The table below lists the volume per atom and density of 11 crystals of space group P3m1, calculated with SevenNet-0 in SevenNet.

| crystal | volume per atom (Å³) | density (g/cm³) |
|---|---|---|
| TiNbMoN3 | 10.3 | 7.5 |
| Co2RhMo | 13.1 | 10.1 |
| Zr3Mn8Al | 13.9 | 7.4 |
| Cu2AgRu | 14.0 | 9.9 |
| TaSi2Ge2C | 15.5 | 7.0 |
| AlBAs2 | 18.3 | 4.3 |
| Rb2Al2BiSbO7 | 19.3 | 4.4 |
| CdGeAsN | 19.7 | 5.8 |
| Cu2AsBr | 20.6 | 5.7 |
| Cu2IBr | 25.5 | 5.4 |
| GaInSbP | 28.1 | 5.0 |

The density ranges from 4.3 g/cm³ for AlBAs2 to 10.1 g/cm³ for Co2RhMo. As a rule, though not without exceptions, crystals whose density is higher have a smaller volume per atom. Not all crystals follow this pattern. The density is higher for Cu2AsBr (5.7 g/cm³) than for AlBAs2 (4.3 g/cm³), whereas the volume per atom of Cu2AsBr (20.6 Å³) is larger than that of AlBAs2 (18.3 Å³). The atoms of Cu2AsBr are heavier on average than those of AlBAs2 (70.48 u against 46.91 u). This is the whole reason why Cu2AsBr is the denser of the two despite its larger volume per atom, since density is the mean atomic mass divided by the volume per atom. Averaged over the 3 crystals that contain arsenic, the density is 5.3 g/cm³, and over the others 7.1 g/cm³.